### Values of net spin moment per atom and band gap calculated for crystals of space group Cm that contain sulfur

Listed below are the net spin moment per atom and band gap of 6 crystals of space group Cm that contain sulfur, as calculated with PBEsol using SIESTA 5.4.2. The column for the mean atomic mass contains no calculated results, since this quantity is determined by the formula. Band gaps from PBEsol tend to be smaller than measured band gaps.

<table>
<tr><th>crystal</th><th>net moment per atom (μB)</th><th>band gap (eV)</th><th>mean atomic mass (u)</th></tr>
<tr><td>Cr5Te5S3</td><td>1.085</td><td>0.000</td><td>76</td></tr>
<tr><td>MnCdSeS</td><td>0.000</td><td>1.116</td><td>70</td></tr>
<tr><td>Cr5Te3S5</td><td>1.072</td><td>0.000</td><td>62</td></tr>
<tr><td>MnZnCd2S4</td><td>0.625</td><td>0.932</td><td>59</td></tr>
<tr><td>MnCdS2</td><td>1.250</td><td>0.675</td><td>58</td></tr>
<tr><td>MnZnS2</td><td>0.000</td><td>1.126</td><td>46</td></tr>
</table>

In general, a larger net spin moment per atom is accompanied by a smaller band gap. This trend is not followed by MnCdS2 and Cr5Te3S5. For MnCdS2, the net spin moment per atom is 1.250 μB and the band gap is 0.675 eV, while for Cr5Te3S5 they are 1.072 μB and 0.000 eV. Thus the net spin moment per atom of MnCdS2 is larger, but its band gap is larger.